For 10 hafnium-doped crystals that contain nitrogen, substitution energy, change in volume per atom and distance to the site's neighbours were calculated with MACE-MPA-0, using MACE 0.3.16. The results are collected below.

| crystal | crystal structure | defect | substitution energy (eV) | change in volume (%) | mean distance to neighbours (Å) |
|---|---|---|---|---|---|
| Y3SiBrN4 | P-43m | Hf-doped, cell of 36 atoms | 0.43 | -1.843 | 2.360 |
| ScAl3N4 | Cm | Hf-doped, cell of 32 atoms | 0.24 | 0.392 | 2.044 |
| Zr2InN | P6_3/mmc | Hf-doped, cell of 32 atoms | 0.09 | -0.233 | 2.221 |
| TiN | rock salt | Hf-doped, cell of 32 atoms | 0.06 | 1.779 | 2.167 |
| TiNb2N3 | Cmcm | Hf-doped, cell of 24 atoms | -0.03 | 1.721 | 2.215 |
| Zr2N | P4_2/mnm | Hf-doped, cell of 24 atoms | -0.05 | -0.300 | 2.236 |
| ZrN | rock salt | Hf-doped, cell of 32 atoms | -0.19 | -0.302 | 2.255 |
| Y2ScInN4 | P2/m | Hf-doped, cell of 32 atoms | -0.24 | -1.032 | 2.277 |
| YScInN3 | Imm2 | Hf-doped, cell of 30 atoms | -0.75 | -1.567 | 2.246 |
| NbN | NiAs type | Hf-doped, cell of 36 atoms | -1.31 | 0.315 | 2.221 |

In general, the distance to the site's neighbours decreases as the change in volume per atom increases, though not in every case. The trend does not always hold. Hf-doped TiN has a larger change in volume per atom than Hf-doped ScAl3N4 (1.779 % against 0.392 %), yet its distance to the site's neighbours is larger: 2.167 Å compared with 2.044 Å. Crystals that contain yttrium, 3 in number, average -1.481 % in change in volume per atom, compared with 0.482 % for the rest. Hf-doped TiN has the largest change in volume per atom in the table (1.779 %), and Hf-doped Y3SiBrN4 has the smallest change in volume per atom (-1.843 %).

Defect energies are given for neutral defects, with atoms exchanged with the pure elements.